# Films with (100) faces: surface energy and density of states near the Fermi level

The data cover 11 films with (100) faces. Their surface energy and density of states near the Fermi level were computed in Quantum ESPRESSO at the PBE level.

<table>
<tr><th>crystal</th><th>crystal structure</th><th>film</th><th>surface energy (J/m²)</th><th>DOS within 0.2 eV of the Fermi level (states/eV per atom)</th></tr>
<tr><td>TiWO4(100)</td><td>Cmmm</td><td>6.7 Å</td><td>0.6</td><td>0.42</td></tr>
<tr><td>Li9Al4(100)</td><td>P-1</td><td>4.3 Å</td><td>0.8</td><td>0.44</td></tr>
<tr><td>Au5Pt(100)</td><td>C2/m</td><td>7.1 Å</td><td>0.8</td><td>0.45</td></tr>
<tr><td>LiNiP(100)</td><td>P4/nmm</td><td>9.3 Å</td><td>0.9</td><td>0.64</td></tr>
<tr><td>CaPd2Ge2(100)</td><td>I4/mmm</td><td>8.7 Å</td><td>0.9</td><td>0.57</td></tr>
<tr><td>ZrNiSi2(100)</td><td>Pmn2_1</td><td>9.7 Å</td><td>1.3</td><td>0.43</td></tr>
<tr><td>CrFeBP(100)</td><td>Pmn2_1</td><td>3.4 Å</td><td>1.5</td><td>0.87</td></tr>
<tr><td>WMoN2(100)</td><td>Imm2</td><td>4.3 Å</td><td>2.0</td><td>0.69</td></tr>
<tr><td>HfSi2(100)</td><td>Fddd</td><td>6.3 Å</td><td>2.0</td><td>0.56</td></tr>
<tr><td>TaW(100)</td><td>Cmmm</td><td>9.7 Å</td><td>3.5</td><td>1.21</td></tr>
<tr><td>Zr3Ta2C5(100)</td><td>R-3m</td><td>5.6 Å</td><td>4.0</td><td>0.86</td></tr>
</table>

The density of states near the Fermi level ranges from 0.42 states/eV per atom for TiWO4(100) to 1.21 states/eV per atom for TaW(100). Crystals with a higher density of states near the Fermi level mostly have a higher surface energy as well. This is a tendency, and exceptions occur. Au5Pt(100) and ZrNiSi2(100) form an exception. The density of states near the Fermi level of Au5Pt(100) is 0.45 states/eV per atom, against 0.43 states/eV per atom for ZrNiSi2(100). The surface energy of Au5Pt(100) is 0.8 J/m², which is lower than the 1.3 J/m² of ZrNiSi2(100).